**Films that contain tin: mean nearest-neighbour distance, density of states near the Fermi level, work function and surface energy**

Below are 9 films that contain tin with their mean nearest-neighbour distance, density of states near the Fermi level, work function and surface energy. The values come from calculations with PBEsol, run in VASP.

```
crystal	crystal structure	film	mean nearest-neighbour distance (Å)	DOS within 0.2 eV of the Fermi level (states/eV per atom)	work function (eV)	surface energy (J/m²)
VCo2Sn(110)	Heusler	8.4 Å	2.3862	0.9	4.573	1.609
Ti2HgSn(110)	Pmmm	7.3 Å	2.8452	1.3	4.277	1.252
ZnNiSn2(11-20)	P-3m1	4.2 Å	2.5015	0.6	4.482	0.981
Cu3AuSn4(10-10)	P-3m1	7.2 Å	2.5673	0.5	4.282	0.910
In3Au2Sn(11-20)	R3m	9.3 Å	2.8124	0.5	4.362	0.652
PtSn2(111)	fluorite	11.2 Å	2.7506	0.4	4.194	0.642
CdAuSn2(10-10)	P-3m1	11.7 Å	2.7861	0.4	4.155	0.592
SnP3(10-11)	R-3m	10.9 Å	2.3261	0.2	4.425	0.420
CdSnBiSb(11-20)	R3m	7.0 Å	2.8159	0.5	4.610	0.399
```

The largest value of the density of states near the Fermi level is 1.3 states/eV per atom, for Ti2HgSn(110). The smallest is 0.2 states/eV per atom, for SnP3(10-11). Crystals with a higher density of states near the Fermi level mostly have a higher surface energy. CdSnBiSb(11-20) is an exception. Its density of states near the Fermi level is higher than that of PtSn2(111) (0.5 states/eV per atom against 0.4 states/eV per atom). But its surface energy is lower: 0.399 J/m² against 0.642 J/m².